Listed below are 12 crystals of three elements together with their maximum zone-centre phonon frequency without LO shift and electronic permittivity, as calculated with LDA using Quantum ESPRESSO.

```
crystal     structure  max. phonon at Γ, no LO shift (cm⁻¹)  electronic relative permittivity
MgZnO2         P4/mmm                                 514.1                               4.2
ScInN2           P3m1                                 573.0                               6.8
BaHF     half-Heusler                                 780.8                               3.0
BaTiO3           P4mm                                 509.0                               6.4
MgZnO2           R-3m                                 551.0                               4.0
Li2ICl           R-3m                                 356.3                               3.9
ZrSnO4           Cmmm                                 764.4                               4.7
Li2HfO3          C2/m                                 668.4                               3.7
ScInN2          P-4m2                                 604.1                               6.8
BaClF    half-Heusler                                 218.7                               2.8
LiNbO3            R3c                                 890.4                               5.6
HfSnO4           Cmmm                                 778.1                               4.5
```

With 890.4 cm⁻¹, the maximum zone-centre phonon frequency without LO shift of LiNbO3 is the highest in the table. That of BaClF, 218.7 cm⁻¹, is the lowest. Here the maximum zone-centre phonon frequency without LO shift varies without clear regard to the electronic permittivity.